# A table of crystals of space group P-43m that contain phosphorus with their effective electron mass and lattice parameter a

We start from a table of 8 crystals of space group P-43m that contain phosphorus. The columns give the effective electron mass and lattice parameter a, which were obtained from LDA calculations run in CP2K.

```
crystal,electron mass (mₑ),a (Å)
B4P3N,0.43,4.2837
Al3GaP4,0.42,5.4230
Al4As3P,0.37,5.5797
B4PN3,0.35,3.8475
B4Sb3P,0.31,5.0118
B4SbP3,0.31,4.6661
Al4AsP3,0.30,5.4786
Al4P3N,0.23,5.1393
```

If we sort the crystals by lattice parameter a, the effective electron mass values come out in no recognisable order.